**Table of mean nearest-neighbour distance, density and bulk modulus for crystals that contain nickel**

This page collects the mean nearest-neighbour distance, density and bulk modulus of 11 crystals that contain nickel, as calculated with SevenNet-0 in SevenNet.

```
crystal         structure  mean nearest-neighbour distance (Å)  density (g/cm³)  bulk modulus (GPa)
Fe2CoNi2Pt3          Cmmm                               2.5784            14.09                 161
CoNiPt             P4/nmm                               2.5145            13.78                 252
Ni3Ir                Pmm2                               2.5219            12.85                 245
Co3Ni3Ir              R3m                               2.4870            11.02                 248
MnCoNi5Ir            Pmmm                               2.4755            10.81                 193
MnNi6Pt             Fm-3m                               2.5442            10.73                 195
Ni4Pt2Si5Ge            Pm                               2.3742             8.87                 152
MnInNi2          P4_2/mmc                               2.5712             8.48                 130
TiNiGe       half-Heusler                               2.4599             6.49                 143
NiP2O6              P-31m                               1.7667             4.48                 176
Al6Co2Ni            P-3m1                               2.4212             4.18                 132
```

On the whole, crystals with a higher density also have a higher bulk modulus, though the trend is not strict. One exception is Fe2CoNi2Pt3 against Co3Ni3Ir: Fe2CoNi2Pt3 has the higher density (14.09 g/cm³ against 11.02 g/cm³), yet its bulk modulus is lower, at 161 GPa compared with 248 GPa. Co3Ni3Ir and MnCoNi5Ir have almost the same density (11.02 g/cm³ and 10.81 g/cm³), but their bulk modulus differs clearly: 248 GPa against 193 GPa. It should be kept in mind that this sort of calculation does not establish whether the crystals can be made, and some are purely hypothetical.